The elastic constant C44, elastic constant C11, Fermi velocity and Debye temperature of crystals that contain tin

The table covers 12 crystals that contain tin. Its columns give the elastic constant C44, elastic constant C11, Fermi velocity and Debye temperature. Every value comes from a calculation with PBEsol in VASP.

```
crystal      structure  C44 (GPa)  C11 (GPa)  mean Fermi velocity (×10⁵ m/s)  elastic Debye temperature (K)
LuHgSn    half-Heusler        1.5      68.91                           6.093                             52
PtSn         CsCl type        3.6     154.35                           7.252                             78
NiAu2Sn         P4/mmm       23.0     177.93                           5.131                            173
Ag2AuSn          P-3m1       29.3     119.73                          11.248                            175
LiInPtSn         F-43m       36.2     110.75                           8.424                            190
IrSn2         fluorite       35.0     183.81                           7.581                            221
CuAgSn2          P-3m1       40.9     114.97                          10.755                            231
NaSn            P4/mmm       17.1      70.06                           9.918                            234
ScPdSn    half-Heusler       33.0     155.89                           3.352                            269
ZnIrRuSn          P4mm       95.6     302.78                           5.724                            347
MnRu2Sn        Heusler      128.3     311.58                           2.760                            413
Co2NiSn         P4/mmm      119.2     273.04                           1.516                            417
```

For MnRu2Sn, the elastic constant C44 is 128.3 GPa. No other crystal here reaches that. At the other end stands LuHgSn, with 1.5 GPa. Crystals with a higher Debye temperature mostly have a higher elastic constant C44 as well. Check NaSn and LiInPtSn for yourself. NaSn has the higher Debye temperature (234 K, against 190 K for LiInPtSn), yet its elastic constant C44 (17.1 GPa) is lower than that of LiInPtSn (36.2 GPa).